Crystals that contain bromine compared by electronic permittivity and formation energy

PBE calculations in the unnamed plane-wave code gave the electronic permittivity and formation energy listed here for 10 crystals that contain bromine.

```
crystal      structure  electronic relative permittivity  formation energy (eV/atom)
Ag4Br3Cl         Pm-3m                             5.679                     -0.3972
Rb2SnBr6         Fm-3m                             3.268                     -1.3074
Rb2SnBr5Cl        I4mm                             3.170                     -1.3428
Rb2SnBr3Cl3       Fmm2                             2.978                     -1.4158
Rb2SnBrCl5        I4mm                             2.806                     -1.4920
Cs3Na2Br5       I4/mmm                             2.603                     -1.6880
CsRb3K2Br6        Cmmm                             2.836                     -1.7768
Cs2Rb3KBr6        Cmmm                             2.859                     -1.7899
Cs2RbBr3        I4/mmm                             2.490                     -1.8603
Rb4BrClF2         P4/m                             2.353                     -2.1882
```

Where the electronic permittivity is higher, the formation energy tends to be higher too. Compare Cs2Rb3KBr6 and Rb2SnBrCl5: the electronic permittivity is 2.859 against 2.806, so higher for Cs2Rb3KBr6, but the formation energy of Cs2Rb3KBr6, -1.7899 eV/atom, is lower than the -1.4920 eV/atom of Rb2SnBrCl5. Ag4Br3Cl has the highest electronic permittivity in the table, 5.679, and Rb4BrClF2 the lowest, 2.353.